Using UPET and PET-MAD-S 1.6, we calculated the Young's modulus and transverse speed of sound of 12 crystals of two elements, and the table that follows lists them for each crystal.

```
crystal    structure  Young's modulus (GPa)  transverse speed of sound (km/s)
CuTe     zinc blende                   41.0                             1.520
GeSe             R3m                   52.9                             2.017
InSe       rock salt                   57.6                             1.853
CdPd2    cubic Laves                   76.3                             1.614
ZrAg5         P4/mmm                   81.3                             1.778
NbRu2         I4/mmm                  133.1                             2.092
InRh       CsCl type                  133.8                             2.133
Ti4Al3        P6_3/m                  151.2                             3.924
NbW        CsCl type                  154.2                             2.064
WN          wurtzite                  222.1                             2.438
Nb4Al3        P6/mmm                  255.1                             4.042
TiC        rock salt                  430.1                             6.053
```

As a rule, though not without exceptions, the crystals whose Young's modulus is higher are also those whose transverse speed of sound is higher. You can see an exception in CdPd2 and GeSe: CdPd2 has the higher Young's modulus of the two, 76.3 GPa compared with 52.9 GPa, and still its transverse speed of sound (1.614 km/s) is lower than that of GeSe (2.017 km/s). The transverse speed of sound ranges from 1.520 km/s for CuTe up to 6.053 km/s for TiC.